Calculated distance to the site's neighbours, maximum gap near the Fermi level and change in volume per atom for gallium-doped crystals

For 16 gallium-doped crystals I calculated the distance to the site's neighbours, maximum gap near the Fermi level and change in volume per atom with r2SCAN, using the unnamed code. The results are in the table.

```
crystal,crystal structure,defect,mean distance to neighbours (Å),max. gap near the Fermi level (eV),change in volume (%)
Na7Al3O8,P-1,"Ga-doped, cell of 36 atoms",1.8564,3.44,0.70
La2MgGeO6,R-3,"Ga-doped, cell of 70 atoms",1.9640,4.91,0.47
SiC,P6_3mc,"Ga-doped, cell of 32 atoms",1.9937,2.31,1.21
HfSiC2,P3m1,"Ga-doped, cell of 72 atoms",2.1175,1.41,0.44
MgCu2SiS4,Pmn2_1,"Ga-doped, cell of 32 atoms",2.2692,2.23,1.13
ZnCu2GeS4,Pmn2_1,"Ga-doped, cell of 32 atoms",2.2800,1.00,0.07
ZnGeP2,I-42d,"Ga-doped, cell of 40 atoms",2.3696,1.42,0.26
MnS,I-4m2,"Ga-doped, cell of 32 atoms",2.3830,1.68,-0.16
Si,C2/m,"Ga-doped, cell of 32 atoms",2.4000,0.36,0.31
SiGe,P-6m2,"Ga-doped, cell of 72 atoms",2.4010,0.38,0.11
SiGe3,P-4m2,"Ga-doped, cell of 64 atoms",2.4291,0.49,0.23
Si3Sn,P-4m2,"Ga-doped, +1.6% biaxial strain in the (001) plane, cell of 32 atoms",2.4672,0.56,0.20
CdSe,zinc blende,"Ga-doped, cell of 32 atoms",2.4798,0.93,-0.18
Zn2CdSe3,P3m1,"Ga-doped, cell of 36 atoms",2.5469,1.07,-0.28
MgHg3Te4,I-42m,"Ga-doped, cell of 32 atoms",2.7077,0.33,-0.02
ZrPtSn,half-Heusler,"Ga-doped, cell of 48 atoms",2.7201,1.14,-0.41
```

Ga-doped La2MgGeO6 has the largest maximum gap near the Fermi level in the table, 4.91 eV, and Ga-doped MgHg3Te4 has the smallest maximum gap near the Fermi level, 0.33 eV. As a rule in this table, a larger maximum gap near the Fermi level goes together with a smaller distance to the site's neighbours. One pair that does not fit is Ga-doped ZrPtSn (maximum gap near the Fermi level 1.14 eV, distance to the site's neighbours 2.7201 Å) and Ga-doped Si (maximum gap near the Fermi level 0.36 eV, distance to the site's neighbours 2.4000 Å). The maximum gap near the Fermi level of Ga-doped ZrPtSn is larger, and still its distance to the site's neighbours is larger. I split the table: the 3 crystals that contain magnesium average 2.49 eV in maximum gap near the Fermi level, the remaining ones 1.25 eV.